Band gaps in a set of crystals of space group R3

This table reports calculated band gaps for 7 crystals of space group R3. The calculations were made with rSCAN in VASP. I took the structures from an earlier relaxation with LDA. Unlike the other columns, the mean atomic mass was not calculated but derived from the formula of each crystal.

```
crystal    band gap (eV)  mean atomic mass (u)
Ru2SnPbO6          0.000                    62
SnPbBi2O6          2.485                    84
ScIn3O6            2.931                    49
La2SnPbO6          2.991                    70
ScGaIn2O6          3.246                    44
ScGa2InO6          3.701                    40
ScGa3O6            4.303                    35
```

The band gap ranges from 0.000 eV for Ru2SnPbO6 to 4.303 eV for ScGa3O6. The table shows a general trend of smaller band gaps in crystals with higher mean atomic masses.

The tendency does not hold for SnPbBi2O6 and Ru2SnPbO6. The mean atomic mass is 84 u for SnPbBi2O6 and 62 u for Ru2SnPbO6, so it is higher for SnPbBi2O6, whereas the band gap of SnPbBi2O6 (2.485 eV) is larger than that of Ru2SnPbO6 (0.000 eV). Averaged over the 3 crystals that contain lead, the band gap is 1.825 eV. For the rest of the table, the mean is 3.545 eV.